For 6 crystals of space group R-3c, the formation energy, density and mean nearest-neighbour distance were calculated with MS1 in VASP, and the results are collected below.

\begin{tabular}{lrrr}
\hline
crystal & formation energy (eV/atom) & density (g/cm³) & mean nearest-neighbour distance (Å) \\
\hline
TiAl5 & -0.22 & 3.11 & 2.750 \\
NbAl5 & -0.26 & 3.88 & 2.744 \\
Al5Mo & -0.24 & 4.16 & 2.719 \\
LaAlSe3 & -1.40 & 5.56 & 2.633 \\
Al5W & -0.16 & 5.78 & 2.717 \\
LaAlO3 & -3.48 & 6.48 & 2.024 \\
\hline
\end{tabular}

The largest mean nearest-neighbour distance belongs to TiAl5 (2.750 Å) and the smallest to LaAlO3 (2.024 Å). On the whole, the density is lower where the mean nearest-neighbour distance is larger, although the rule is not strict. One exception is Al5W, which has a larger mean nearest-neighbour distance than LaAlSe3 (2.717 Å against 2.633 Å) but a higher density (5.78 g/cm³ against 5.56 g/cm³).